Density of states near the Fermi level, work function and net spin moment per atom of films that contain cobalt

12 films that contain cobalt. Columns: density of states near the Fermi level, work function and net spin moment per atom. Values calculated with r2SCAN, run in the unnamed plane-wave code. Relaxation was done separately, with PBEsol.

```
crystal          crystal structure                     film  DOS within 0.2 eV of the Fermi level (states/eV per atom)  work function (eV)  net moment per atom (μB)
MnFe2Co(110)                P4/mmm                    5.9 Å                                                        0.8               4.775                     2.707
FeCo2Pt(110)                  Pmmm                    8.4 Å                                                        0.8               4.999                     1.777
Fe2Co3NiIr(100)                  –  10 Å, Ir at the surface                                                        0.8               5.214                     1.754
ThCo2Si2(100)               I4/mmm                    8.0 Å                                                        0.5               4.093                     0.000
CdCoO2(10-10)                 R-3m                    5.3 Å                                                        0.2               4.064                     0.705
CoCu2Ag(11-20)               P-6m2                    6.5 Å                                                        0.4               4.362                     0.473
FeCoB(110)                    Fmmm                    5.3 Å                                                        0.6               4.152                     1.242
MnCo2Si(110)               Heusler                    7.9 Å                                                        0.5               4.633                     1.303
FeCo2Ni3(110)                 P4mm                    6.9 Å                                                        0.9               4.606                     1.473
CoNiCu(100)                   I4mm                    4.9 Å                                                        0.8               4.350                     0.892
CoRh(001)                     C2/m                   15.8 Å                                                        0.9               4.667                     1.380
CoNiPd(11-20)                 P3m1                    6.5 Å                                                        0.7               4.455                     1.053
```

Of all entries, MnFe2Co(110) has the largest net spin moment per atom and ThCo2Si2(100) the smallest (2.707 μB and 0.000 μB). In most rows a larger work function goes with a larger net spin moment per atom.

Fe2Co3NiIr(100) and MnFe2Co(110) go against the trend. Work function: 5.214 eV and 4.775 eV. Net spin moment per atom: 1.754 μB and 2.707 μB, so the net spin moment per atom of Fe2Co3NiIr(100) is smaller. The 5 crystals that contain iron average 1.791 μB in net spin moment per atom. The others average 0.829 μB.